## Screening of crystals of space group P31m by longitudinal speed of sound, density and lattice parameter a

Here are 10 crystals of space group P31m with their longitudinal speed of sound, density and lattice parameter a. Every value was computed with Stillinger-Weber, and the runs were done in LAMMPS.

| crystal | longitudinal speed of sound (km/s) | density (g/cm³) | a (Å) |
|---|---|---|---|
| Zn6TeS5 | 5.103 | 4.4 | 6.795 |
| Zn6Cd6TeSe2S9 | 5.036 | 4.8 | 7.031 |
| Zn6Cd6Te2SeS9 | 5.061 | 4.9 | 7.078 |
| Zn6Te3SeS2 | 5.151 | 5.1 | 7.127 |
| Zn3Hg3TeSe3S2 | 3.886 | 6.7 | 7.165 |
| Cd6TeS5 | 4.572 | 5.1 | 7.276 |
| Hg6TeS5 | 3.442 | 7.8 | 7.291 |
| Zn6Te5Se | 4.028 | 5.6 | 7.379 |
| CdHg5Se6 | 3.184 | 7.8 | 7.444 |
| ZnHg5Te6 | 2.883 | 7.7 | 7.838 |

At the top of the range, the longitudinal speed of sound of Zn6Te3SeS2 is highest, at 5.151 km/s. At the bottom sits ZnHg5Te6, with 2.883 km/s. There is a general tendency for a higher longitudinal speed of sound to come with a smaller lattice parameter a, with some exceptions. Not every crystal fits, though. Zn6Te3SeS2 has a longitudinal speed of sound of 5.151 km/s against 5.036 km/s for Zn6Cd6TeSe2S9, but its lattice parameter a, at 7.127 Å, is larger than the 7.031 Å of Zn6Cd6TeSe2S9. Moving down a group changes the longitudinal speed of sound in a steady downward way here: Zn6TeS5 5.103 km/s, Cd6TeS5 4.572 km/s, Hg6TeS5 3.442 km/s.